# Computed maximum zone-centre phonon frequency without LO shift and electronic permittivity of crystals of two elements

The table below lists the maximum zone-centre phonon frequency without LO shift and electronic permittivity of 11 crystals of two elements, calculated with PBE+D3(BJ) in VASP 6.6.1. Note that the mean atomic mass column comes from the chemical formula, not from the calculations.

| crystal | structure | max. phonon at Γ, no LO shift (cm⁻¹) | mean atomic mass (u) | electronic relative permittivity |
|---|---|---|---|---|
| BN | wurtzite | 1122.0 | 12.4 | 4.61 |
| ZnCl2 | Pna2_1 | 303.5 | 45.4 | 3.10 |
| BeSe | zinc blende | 519.3 | 44.0 | 6.06 |
| AlN | wurtzite | 725.1 | 20.5 | 4.50 |
| CdCl2 | fluorite | 199.9 | 61.1 | 4.34 |
| AuBr | P4_2/ncm | 240.0 | 138.4 | 6.32 |
| HC | P-3m1 | 2912.7 | 6.5 | 3.50 |
| HfCl4 | P2/c | 384.6 | 64.1 | 3.24 |
| SnCl4 | P2/c | 351.2 | 52.1 | 3.48 |
| CaBr2 | Pnnm | 212.8 | 66.6 | 3.27 |
| BiCl3 | P-31m | 238.3 | 78.8 | 3.95 |

The highest maximum zone-centre phonon frequency without LO shift in the table belongs to HC (2912.7 cm⁻¹), and the lowest to CdCl2 (199.9 cm⁻¹). The mean atomic mass and the maximum zone-centre phonon frequency without LO shift broadly move in opposite directions. Crystals with a higher mean atomic mass mostly have a lower maximum zone-centre phonon frequency without LO shift. This does not hold for AuBr and CdCl2. Although the mean atomic mass of AuBr is higher (138.4 u compared with 61.1 u), its maximum zone-centre phonon frequency without LO shift is higher (240.0 cm⁻¹ compared with 199.9 cm⁻¹). A comparison of HfCl4 with ZnCl2 also runs against the trend. With 64.1 u against 45.4 u, HfCl4 has the higher mean atomic mass, but its maximum zone-centre phonon frequency without LO shift of 384.6 cm⁻¹ is higher than that of ZnCl2, which is 303.5 cm⁻¹.